# Calculated maximum zone-centre phonon frequency without LO shift, Debye temperature and entropy at 298 K of crystals with the Heusler structure

This table covers 13 crystals with the Heusler structure. The maximum zone-centre phonon frequency without LO shift, Debye temperature and entropy at 298 K shown for each were computed with PET-OMAD-S, and the runs were done in UPET.

```
crystal  max. phonon at Γ, no LO shift (cm⁻¹)  elastic Debye temperature (K)  entropy at 298 K (J/(K·mol of atoms))
Al2NiCu                                306.45                         404.39                                  29.07
ScGaCu2                                257.69                         308.78                                  36.22
ScNi2Sn                                246.53                         356.83                                  35.25
LiIn2Pd                                309.36                         229.08                                  37.94
HfAlPd2                                239.25                         199.95                                  40.85
ScAlPd2                                267.75                         288.27                                  35.48
VAlFe2                                 385.84                         635.05                                  20.77
TiInCu2                                213.88                         315.21                                  35.80
TiNbRu2                                238.12                         371.65                                  31.14
LuInPd2                                133.92                         211.46                                  45.26
TiAlRu2                                329.31                         470.27                                  25.89
VInFe2                                 260.59                         421.57                                  27.95
LiCu2Si                                440.01                         429.98                                  27.78
```

Of all the crystals listed, VAlFe2 has the highest Debye temperature (635.05 K) and HfAlPd2 the lowest (199.95 K). The entropy at 298 K and the Debye temperature tend to move in opposite directions, so a higher entropy at 298 K usually comes with a lower Debye temperature. The trend does not hold for ScGaCu2 and ScAlPd2. With 36.22 J/(K·mol of atoms) against 35.48 J/(K·mol of atoms), ScGaCu2 has the higher entropy at 298 K, and still its Debye temperature, at 308.78 K, is higher than that of ScAlPd2, at 288.27 K. The mean Debye temperature is 232.19 K for the 4 crystals that contain palladium and 412.64 K for all others.